Calculated ionisation energy and electron affinity for films that contain oxygen

For 9 films that contain oxygen, the ionisation energy and electron affinity were calculated at the HSE03 level using VASP 6.6.1. The results are collected in the following table. These calculations start from structures relaxed with r2SCAN.

```
crystal         crystal structure    film  ionisation energy (eV)  electron affinity (eV)
ScOF(010)                  P2_1/c   7.7 Å                   4.565                   1.240
HfGeN2O(010)                   Cc  12.3 Å                   5.414                   2.702
ZnO(110)                rock salt   6.0 Å                   6.006                   4.704
MgZnO2(11-20)                 R3m   6.5 Å                   6.424                   3.152
Zn2AgBO4(100)               I-42m   7.1 Å                   7.210                   5.350
NbInO4(001)                  P2/c  10.3 Å                   7.650                   3.771
BiVO4(001)                 I4_1/a  11.6 Å                   7.893                   4.783
ZrHfTi2O8(100)               Imm2  10.1 Å                   7.934                   4.937
TiSiO4(010)                  Cmmm   9.4 Å                   8.194                   6.412
```

The ionisation energy and the electron affinity tend to rise together: where the ionisation energy is higher, the electron affinity is usually larger too. An exception: BiVO4(001) has a higher ionisation energy than Zn2AgBO4(100) (7.893 eV and 7.210 eV), but the electron affinity of BiVO4(001), 4.783 eV, is smaller than that of Zn2AgBO4(100), 5.350 eV.